Below are mean nearest-neighbour distance and band gap of 8 single layers that contain sulfur, calculated with PBEsol using GPAW.

| crystal | mean nearest-neighbour distance (Å) | band gap (eV) |
|---|---|---|
| GaTlSeS | 2.529 | 1.426 |
| Ga6Te2SeS3 | 2.448 | 1.401 |
| Al4TeSeS2 | 2.415 | 1.192 |
| GaSb3Te2SeS3 | 2.649 | 0.316 |
| VMo2Se2S4 | 2.386 | 0.000 |
| ReWMoSeS5 | 2.398 | 0.000 |
| Hf2TeSe2S | 2.621 | 0.000 |
| Hf3VS8 | 2.450 | 0.000 |

No clear trend links mean nearest-neighbour distance to band gap in this set. Similar mean nearest-neighbour distances (2.448 Å for Ga6Te2SeS3, 2.450 Å for Hf3VS8) do not bring similar band gaps here: 1.401 eV against 0.000 eV.